**Crystals of space group Cmmm that contain fluorine: lattice parameter a, minimum direct gap and shear modulus**

For 6 crystals of space group Cmmm that contain fluorine we calculated the lattice parameter a, minimum direct gap and shear modulus with PBEsol in the unnamed code, and the results are gathered in the table below.

```
crystal   a (Å)  minimum direct gap (eV)  shear modulus (GPa)
InBiF4   8.2149                      1.7                    7
KBiF4    7.9524                      3.8                    9
Sc2BiF9  5.9012                      4.6                   32
LuSc2F9  5.7936                      5.6                   39
Sc2InF9  5.7407                      5.9                   40
YSc2F9   5.8276                      6.4                   37
```

The minimum direct gap ranges from 1.7 eV for InBiF4 up to 6.4 eV for YSc2F9. There is a general tendency for the lattice parameter a to be smaller in crystals whose minimum direct gap is larger, with some exceptions. The tendency does not hold for YSc2F9 and LuSc2F9. Although the minimum direct gap of YSc2F9 is larger (6.4 eV against 5.6 eV), its lattice parameter a is larger than that of LuSc2F9 (5.8276 Å against 5.7936 Å). If we separate out the 3 crystals that contain bismuth, their mean minimum direct gap is 3.4 eV, against 6.0 eV for the remainder of the table.